Calculated basal-plane Drude plasma energy and transverse speed of sound for crystals that contain aluminium

The table below lists the basal-plane Drude plasma energy and transverse speed of sound of 10 crystals that contain aluminium, all calculated with PBEsol in VASP.

| crystal | structure | basal-plane Drude plasma energy (eV) | transverse speed of sound (km/s) |
|---|---|---|---|
| TiAlCu | I4mm | 3.58 | 3.5 |
| Al3Co2Ir | P-3m1 | 4.18 | 3.5 |
| Ta3AlRu2 | P4/mmm | 4.61 | 2.5 |
| Al3NiAgIr | P4mm | 5.14 | 2.8 |
| AlRh2Mo | P4/mmm | 5.33 | 3.8 |
| TaAl2Rh | P4/mmm | 5.75 | 2.9 |
| AlCuPt2 | P3m1 | 6.43 | 2.3 |
| AlAg | NiAs type | 7.27 | 2.1 |
| AlRu | CsCl type | 7.78 | 3.8 |
| Al3Ag | P-6m2 | 8.73 | 2.7 |

Set against each other, the basal-plane Drude plasma energy and the transverse speed of sound of these crystals show no clear connection. Taking only the 3 crystals that contain silver, the mean transverse speed of sound is 2.5 km/s. For the others it is 3.2 km/s.